**Crystals that contain oxygen compared by band gap and effective hole mass**

The table lists the band gap and effective hole mass of 7 crystals that contain oxygen, all calculated with r2SCAN in VASP. PBE supplies the relaxed structures on which these calculations rest.

```
crystal            band gap (eV)  hole mass (mₑ)
ZrPbSeO2 (P4/mmm)            1.4           0.189
Ca2TaBiO6 (I4/m)             2.9           0.490
ZrTiGe2O6 (P4mm)             1.9           0.713
Sr2TiSnO6 (Amm2)             3.0           1.194
Al3GaO6 (R3)                 5.3           1.818
ScTaO4 (I-4m2)               3.2           1.868
NaLiTa2O6 (R3)               3.8           2.551
```

Al3GaO6 has the largest band gap in the table, 5.3 eV, and ZrPbSeO2 has the smallest band gap, 1.4 eV. The band gap and the effective hole mass mostly go up together in this table. The tendency fails for Ca2TaBiO6 against ZrTiGe2O6: the band gap of Ca2TaBiO6 is larger (2.9 eV versus 1.9 eV), and still its effective hole mass is smaller (0.490 mₑ versus 0.713 mₑ).